## Crystals of space group P1, calculated effective electron mass, effective hole mass and formation energy

The table lists effective electron mass, effective hole mass and formation energy for 12 crystals of space group P1, calculated with r2SCAN in VASP. The mean atomic mass is not calculated but follows from the formula.

```
crystal,electron mass (mₑ),hole mass (mₑ),mean atomic mass (u),formation energy (eV/atom)
Zn3CdSi2Ge2O12,0.28,2.185,35,-1.9480
Rb4B4Se5S7,1.30,1.322,50,-0.7881
Li2AlGaTeSe3,0.34,0.533,59,-1.0716
Zr3HfS8,0.68,0.487,59,-1.7489
MgZn3Cd4O8,0.14,0.414,50,-1.5556
Zn3Cd2HgS6,0.16,0.397,68,-0.7802
MgZnCd2Se4,0.13,0.341,79,-0.9395
Al3InAs2P2,0.35,0.307,51,-0.5984
Rb2Au2ICl5,0.21,0.277,87,-1.1666
Al2GaInSbP3,0.17,0.255,57,-0.4520
AlGa2In3As6,0.04,0.110,80,-0.4401
MgIn2SnAs4,0.03,0.094,84,-0.4003
```

Crystals with a larger effective hole mass mostly have a lower formation energy. Compared with MgZn3Cd4O8, Rb4B4Se5S7 has the larger effective hole mass (1.322 mₑ against 0.414 mₑ), yet its formation energy of -0.7881 eV/atom is higher than the -1.5556 eV/atom of MgZn3Cd4O8. Zn3Cd2HgS6 and Rb2Au2ICl5 also depart from the tendency: the effective hole mass of Zn3Cd2HgS6 is larger (0.397 mₑ against 0.277 mₑ), but its formation energy is higher (-0.7802 eV/atom against -1.1666 eV/atom).